Collected here are 16 crystals that contain molybdenum together with their volume per atom and density, as calculated in the unnamed plane-wave code with r2SCAN. The mean atomic mass listed here follows from the formula and is not an outcome of the calculations.

```
crystal     structure  volume per atom (Å³)  density (g/cm³)  mean atomic mass (u)
Al2MoO6      P4_2/mnm                   9.6            4.733                  27.3
RuMoSi4        P4/mmm                  15.0            5.723                  51.6
TiMo2SnTe8       C2/m                  29.4            6.502                 114.9
VMoN2           P-6m2                   9.3            7.803                  43.7
AlCu2Mo        P4/mmm                  13.1            7.942                  62.5
Ru2Mo3N5        P-6m2                  10.3            9.072                  56.0
NbMo           P4/nmm                  16.7            9.388                  94.4
HfMo5CN5         P3m1                  10.3            9.908                  61.7
Cr2WMoN4         P2/m                   9.1           10.077                  55.0
Ag2Mo3           C2/m                  16.0           10.432                 100.7
TaMo3N4         P-3m1                  10.2           10.712                  65.6
Ru2Mo            C2/m                  14.2           11.622                  99.4
Pd3Rh5Mo         Imm2                  14.2           12.076                 103.3
WMoN2           P-6m2                  10.0           12.767                  77.0
W3Mo2N5         P-6m2                  10.2           13.283                  81.3
Ta2HgMo       Heusler                  17.8           15.377                 164.6
```

Crystals with a larger volume per atom tend to have a higher mean atomic mass as well. One exception is RuMoSi4, which has a larger volume per atom than W3Mo2N5 (15.0 Å³ against 10.2 Å³) but a lower mean atomic mass (51.6 u against 81.3 u).